Listed below are 11 films with (010) faces with their work function and density of states near the Fermi level. All values were calculated with optB88-vdW, using SIESTA 5.4.2. Before these calculations, each structure was relaxed using PBEsol.

```
crystal        crystal structure    film  work function (eV)  DOS within 0.2 eV of the Fermi level (states/eV per atom)
Al3Cu2Ir(010)               Cmmm   6.3 Å                 4.7                                                        0.4
CoPtSiGe(010)             Pmc2_1  12.1 Å                 4.6                                                        0.4
NiCu5(010)                  Cmmm  21.2 Å                 4.8                                                        0.4
PtIrSi2(010)              Pmc2_1   6.0 Å                 3.7                                                        0.4
MgSb2(010)                P2_1/m   4.0 Å                 4.2                                                        0.4
NbWO4(010)                  Cmmm   3.5 Å                 5.2                                                        0.5
NiPtSiGe(010)             P2_1/m   7.1 Å                 4.8                                                        0.5
TaNbAsP(010)                Imm2  10.2 Å                 4.5                                                        0.5
NiCu2Pt(010)                C2/m   7.9 Å                 4.8                                                        0.9
W4Mo(010)                   Fmmm   6.7 Å                 4.6                                                        0.9
Ti2SiGe(010)               P-6m2   7.0 Å                 3.3                                                        1.1
```

- The density of states near the Fermi level and the work function appear unrelated across this table.
- Taking the 4 crystals that contain silicon, the work function averages 4.1 eV, against 4.7 eV for the remainder.
- NbWO4(010) has the largest work function in the table, at 5.2 eV, and Ti2SiGe(010) the smallest, at 3.3 eV.